This table contains 13 crystals that contain nickel. Their volume per atom and bulk modulus were computed in the unnamed code with r2SCAN.

| crystal | structure | volume per atom (Å³) | bulk modulus (GPa) |
|---|---|---|---|
| Co2Ni4Pt3 | C2/m | 12.36 | 229 |
| Al4NiPtIrRu | Pmmm | 13.13 | 215 |
| NiSi2 | I4/mmm | 12.52 | 146 |
| Ni2Ir7 | P-31m | 13.53 | 341 |
| Ti2GaNi2P | R3m | 14.26 | 161 |
| ZnNi2Ge | Heusler | 11.80 | 176 |
| NbNiSi | half-Heusler | 14.96 | 189 |
| SrTaNiAs2 | I-4m2 | 20.70 | 79 |
| Nb5VNi2 | P-4m2 | 15.68 | 193 |
| HfNiO3 | R-3 | 11.23 | 182 |
| NiCu6Pt | Fm-3m | 11.90 | 184 |
| VNi4Mo | Pmmm | 11.58 | 244 |
| Ni2Si | antifluorite | 12.15 | 185 |

The volume per atom ranges from 11.23 Å³ for HfNiO3 to 20.70 Å³ for SrTaNiAs2. Across these crystals, the bulk modulus gives no clear indication of the volume per atom.